Calculations with PBE in VASP 6.6.1 gave the net spin moment per atom and density of states near the Fermi level listed here. The table holds 14 crystals that contain titanium. The mean atomic mass is not a calculated result. It follows from the formula.

| crystal | structure | mean atomic mass (u) | net moment per atom (μB) | DOS within 0.2 eV of the Fermi level (states/eV per atom) |
|---|---|---|---|---|
| TiAl2PbO6 | P-3m1 | 41 | 0.022 | 0.41 |
| Ti2Nb2Co5Ni | P4/mmm | 63 | 0.418 | 1.08 |
| TiAlGa2P4 | Pm | 42 | 0.073 | 0.42 |
| Sr2TiVO6 | P4/mmm | 37 | 0.095 | 0.25 |
| Zr2TiAl | Heusler | 64 | 0.483 | 1.16 |
| TiZnSn | P6_3/mmc | 77 | 0.280 | 0.79 |
| TiAlP2 | P-4m2 | 34 | 0.221 | 0.77 |
| TiNbS4 | P-4m2 | 45 | 0.163 | 0.67 |
| Ti3V3Si2Ge | P-62m | 47 | 0.180 | 1.01 |
| TiAlO3 | R-3 | 25 | 0.200 | 0.40 |
| BaHfTi2O6 | P4/mmm | 51 | 0.014 | 0.49 |
| TiRuPb2O6 | Pmm2 | 66 | 0.097 | 0.36 |
| TiCrSe3 | R3c | 67 | 0.448 | 0.64 |
| TiGaCoNi | P4mm | 59 | 0.218 | 0.71 |

Crystals with a larger net spin moment per atom mostly have a higher density of states near the Fermi level as well. Compare TiCrSe3 with Ti3V3Si2Ge. TiCrSe3 has the larger net spin moment per atom: 0.448 μB against 0.180 μB. Its density of states near the Fermi level is lower, though: 0.64 states/eV per atom against 1.01 states/eV per atom. Group the crystals. 5 of them contain oxygen, with a mean density of states near the Fermi level of 0.38 states/eV per atom. The others give a mean of 0.81 states/eV per atom.